Using UPET with PET-MAD-S 1.6, we calculated the volume per atom, density and formation energy of 16 crystals that contain cadmium. Here are the numbers. The mean atomic mass column is derived from the formula alone and is not part of the computed results.

| crystal | structure | volume per atom (Å³) | density (g/cm³) | formation energy (eV/atom) | mean atomic mass (u) |
|---|---|---|---|---|---|
| BeCd2HgTe4 | Pm | 31.625 | 6.2 | -0.441 | 118.10 |
| ZnCd2Te3 | I-4m2 | 32.844 | 5.7 | -0.577 | 112.17 |
| CdAg2Sn | P2_1/m | 20.090 | 9.2 | 0.030 | 111.72 |
| Cd3TeSe2 | P3m1 | 30.918 | 5.6 | -0.686 | 103.80 |
| CdAs | zinc blende | 27.626 | 5.6 | 0.146 | 93.67 |
| ZnCd5Se6 | R3 | 27.707 | 5.5 | -0.775 | 91.77 |
| ZnCd4Se5 | I-4m2 | 27.529 | 5.5 | -0.776 | 90.99 |
| Zn3CdTe2Se2 | Fmm2 | 27.042 | 5.5 | -0.693 | 90.21 |
| RbCd2AsS | I-4m2 | 31.760 | 4.4 | -0.624 | 83.45 |
| Li2CdPb | Heusler | 19.592 | 7.1 | -0.306 | 83.37 |
| Mg3CdTe3S | Pmm2 | 30.875 | 4.0 | -1.077 | 75.02 |
| MgCd7Se2S6 | P3m1 | 25.825 | 4.7 | -0.911 | 72.59 |
| Zn2Cd3HgS6 | P3m1 | 23.506 | 5.1 | -0.763 | 71.75 |
| ZnCdCu4Sn2S8 | C2 | 20.541 | 4.7 | -0.572 | 57.87 |
| CdGeN2 | P3m1 | 13.555 | 6.5 | 0.199 | 53.26 |
| RbKCd2F6 | Fm-3m | 16.946 | 4.5 | -2.721 | 46.34 |

Of all the crystals listed, ZnCd2Te3 has the largest volume per atom at 32.844 Å³, while CdGeN2 has the smallest at 13.555 Å³. The mean atomic mass and the volume per atom mostly move together here. A crystal with a higher mean atomic mass usually also has a larger volume per atom. For CdAg2Sn against Mg3CdTe3S it works the other way: the higher mean atomic mass belongs to CdAg2Sn (111.72 u against 75.02 u), but the volume per atom of CdAg2Sn is smaller (20.090 Å³ against 30.875 Å³). We see this again when comparing CdAs with RbCd2AsS. The mean atomic mass is 93.67 u for CdAs and 83.45 u for RbCd2AsS, and the volume per atom is 27.626 Å³ and 31.760 Å³ respectively, so CdAs combines the higher mean atomic mass with the smaller volume per atom of the two. Among the 5 crystals that contain tellurium, the mean volume per atom comes to 30.661 Å³. The other crystals reach a mean of 23.152 Å³.